Calculated change in volume per atom and distance to the site's neighbours of point defects in crystals that contain sulfur

For 11 point defects in crystals that contain sulfur, the change in volume per atom and distance to the site's neighbours were calculated with PBE using VASP and are given below.

```
crystal     crystal structure                      defect  change in volume (%)  mean distance to neighbours (Å)
ZnCd2TeSeS               Pmm2   N-doped, cell of 24 atoms                -4.233                           2.1084
Co3S4                   Fd-3m                    12.5% Se                 1.989                           2.3601
Zn5Se2S3                   Cm                      20% Ga                 5.022                           2.4885
Ti3SeS2                 P-6m2                     8.33% V                -0.853                           2.5072
ScAlGaInS6                 R3  Zn-doped, cell of 40 atoms                 0.126                           2.5210
Zn5HgTeS5                P3m1  Cd-doped, cell of 36 atoms                 1.451                           2.5586
ZnCd3S4                 P-43m  Cl-doped, cell of 32 atoms                 2.173                           2.7756
ZnHgS2                   P3m1  Cl-doped, cell of 36 atoms                 1.327                           2.8204
CeAsS                  P4/nmm                      25% Se                 2.386                           2.9242
Pb5Se4S                  Immm                       25% P                -3.775                           2.9625
Pb6Se5S                  P2/m                    16.7% In                -2.242                           3.0150
```

Of the crystals listed, Zn5Se2S3 with 20% Ga has the largest change in volume per atom (5.022 %) and N-doped ZnCd2TeSeS the smallest (-4.233 %). In this table, the distance to the site's neighbours and the change in volume per atom show no clear relation. A similar distance to the site's neighbours does not imply a similar change in volume per atom: Zn5Se2S3 with 20% Ga and Ti3SeS2 with 8.33% V have 2.4885 Å and 2.5072 Å in the first, but 5.022 % and -0.853 % in the second. Averaged over the 5 crystals that contain selenium, the change in volume per atom is -1.216 %, compared with 1.575 % for the rest.